Below are the change in volume per atom and distance to the site's neighbours of 10 gallium-doped crystals. They come from PBEsol calculations in the unnamed code.

| crystal | crystal structure | defect | change in volume (%) | mean distance to neighbours (Å) |
|---|---|---|---|---|
| CdSbO3 | R3 | Ga-doped, cell of 40 atoms | -1.9 | 2.08 |
| PbO2 | Pnma | Ga-doped, cell of 24 atoms | -1.8 | 2.16 |
| PbCl2 | Pnma | Ga-doped, cell of 24 atoms | -1.2 | 2.85 |
| Au | I4/mmm | Ga-doped, cell of 36 atoms | -0.2 | 2.86 |
| EuZn2Sb2 | P-3m1 | Ga-doped, −2% biaxial strain in the (0001) plane, cell of 30 atoms | -0.1 | 2.70 |
| Si2Ge3C | P3m1 | Ga-doped, cell of 54 atoms | 0.0 | 2.33 |
| Si4Ge5Sn | R3m | Ga-doped, cell of 40 atoms | 0.2 | 2.42 |
| SiGe2Sn | P3m1 | Ga-doped, cell of 32 atoms | 0.3 | 2.45 |
| Ni3Pb2S2 | R-3m | Ga-doped, cell of 28 atoms | 2.3 | 2.38 |
| ZnBe6Ni | R-3m | Ga-doped, cell of 32 atoms | 3.3 | 2.53 |

Here, knowing the distance to the site's neighbours says little about the change in volume per atom. For change in volume per atom, Ga-doped ZnBe6Ni stands at the top with 3.3 %. Ga-doped CdSbO3 stands at the bottom with -1.9 %.